**Calculated density and lattice parameter a for crystals with the rock-salt structure that contain germanium**

Each row is one of 14 crystals with the rock-salt structure that contain germanium, and the columns give the density and lattice parameter a. The numbers are calculated, using PBEsol as implemented in VASP.

| crystal | density (g/cm³) | a (Å) |
|---|---|---|
| TaGe | 11.98 | 5.1992 |
| HfGe | 10.80 | 5.3653 |
| NbGe | 7.82 | 5.1989 |
| GeC | 6.86 | 4.3441 |
| ZrGe | 6.86 | 5.4141 |
| GeSn | 6.85 | 5.7034 |
| GeSb | 6.85 | 5.7340 |
| GeTe | 6.45 | 5.9066 |
| GeAs | 6.40 | 5.3514 |
| TiGe | 5.92 | 5.1315 |
| GeSe | 5.85 | 5.5612 |
| GeO | 5.67 | 4.6991 |
| SiGe | 4.82 | 5.1784 |
| GeS | 4.58 | 5.3365 |

The density spans from 4.58 g/cm³ for GeS up to 11.98 g/cm³ for TaGe. The density and the lattice parameter a seem unrelated for these crystals, at least in any way the table makes clear. Here is a series that isn't monotonic: GeO 5.67 g/cm³, GeS 4.58 g/cm³, GeSe 5.85 g/cm³, GeTe 6.45 g/cm³. One element moves down its group, and the density changes direction along the way. For GeC and GeSb the density is almost equal, 6.86 g/cm³ versus 6.85 g/cm³. The lattice parameter a is not: 4.3441 Å versus 5.7340 Å.